This memo covers 16 crystals that contain cobalt. Their density and density of states near the Fermi level come from PBEsol calculations run in Quantum ESPRESSO 7.5 and are given in the table that follows. The mean atomic mass is listed for reference only. It is taken from the formula and was not calculated.

| crystal | structure | density (g/cm³) | DOS within 0.2 eV of the Fermi level (states/eV per atom) | mean atomic mass (u) |
|---|---|---|---|---|
| Mn2CoNiSb2 | R3m | 8.159 | 0.4 | 78.5 |
| Co2NiSi6 | I4/mmm | 5.063 | 0.2 | 38.3 |
| TiCoSi4 | Amm2 | 4.768 | 0.6 | 36.5 |
| CoRuB2 | P2_1/m | 8.759 | 0.9 | 45.4 |
| CoPd | R-3m | 10.713 | 1.1 | 82.7 |
| MnGaCo2 | Heusler | 9.033 | 0.6 | 60.6 |
| CoNi3SiGe | P3m1 | 8.519 | 0.6 | 56.0 |
| FeCoNi | Pmm2 | 9.005 | 0.8 | 57.8 |
| Co3Ir | P4/mmm | 13.419 | 1.4 | 92.3 |
| Ca2TiCoO6 | P4/mmm | 4.436 | 0.4 | 28.3 |
| FeCoB2 | Pmc2_1 | 7.437 | 0.6 | 34.1 |
| Co3NiSi3Ge | R3 | 7.410 | 0.4 | 49.0 |
| CoAs | NiAs type | 8.375 | 0.6 | 66.9 |
| Co4Ru2WMo | Amm2 | 12.399 | 0.8 | 89.7 |
| GaFe2Co | Heusler | 8.781 | 1.1 | 60.1 |
| MnFe2Co | Cmmm | 8.654 | 1.3 | 56.4 |

The table shows a positive tendency between mean atomic mass and density. A higher mean atomic mass mostly comes with a higher density. When Mn2CoNiSb2 and CoRuB2 are compared, the tendency is reversed: Mn2CoNiSb2 has the higher mean atomic mass, 78.5 u against 45.4 u, yet its density is lower, 8.159 g/cm³ against 8.759 g/cm³.

Although the atoms of Mn2CoNiSb2 are heavier than those of CoRuB2, Mn2CoNiSb2 has the lower density. Its volume per atom is 16.0 Å³, compared with 8.6 Å³ for CoRuB2, and since density is mean atomic mass over volume per atom, this difference in volume decides the comparison. The mean density is 6.440 g/cm³ among the 4 crystals that contain silicon and 9.098 g/cm³ among those that do not. The density spans a range from 4.436 g/cm³ for Ca2TiCoO6 up to 13.419 g/cm³ for Co3Ir.